For 19 crystals of space group P6_3/mmc that contain carbon, the table shows mean nearest-neighbour distance and formation energy. These are results of MACE-MPA-0 calculations run in MACE. The mean atomic mass comes from the formula, not from the calculations.

```
crystal   mean nearest-neighbour distance (Å)  mean atomic mass (u)  formation energy (eV/atom)
Li2GeC                                  2.312                  24.6                       0.737
EuC6                                    1.636                  32.0                      −0.188
V4AlC3                                  2.115                  33.3                      −0.541
Cr2AlC                                  2.136                  35.7                      −0.208
BaCO3                                   1.596                  39.5                      −2.347
Zr4Al3C6                                2.180                  39.8                      −0.641
Cr2GeC                                  2.131                  47.2                      −0.120
Ti2RuC                                  2.254                  52.2                      −0.611
NbC                                     2.130                  52.5                      −0.416
Nb4AlC3                                 2.292                  54.3                      −0.583
Nb2PC                                   2.322                  57.2                      −0.805
Mo2AlC                                  2.280                  57.7                      −0.189
Hf4Al3C6                                2.158                  66.7                      −0.705
Ta4Al3C6                                2.093                  67.4                      −0.408
Mo2GeC                                  2.260                  69.1                      −0.118
Nb2SnC                                  2.406                  79.1                      −0.484
Ta3CN2                                  2.228                  97.1                      −0.794
Ta4AlC3                                 2.273                  98.4                      −0.631
Ta3CrC2                                 2.290                 103.1                      −0.346
```

No clear pattern links the formation energy to the mean atomic mass among these crystals. BaCO3 and Zr4Al3C6 have nearly the same mean atomic mass (39.5 u and 39.8 u) but clearly different formation energy: −2.347 eV/atom against −0.641 eV/atom.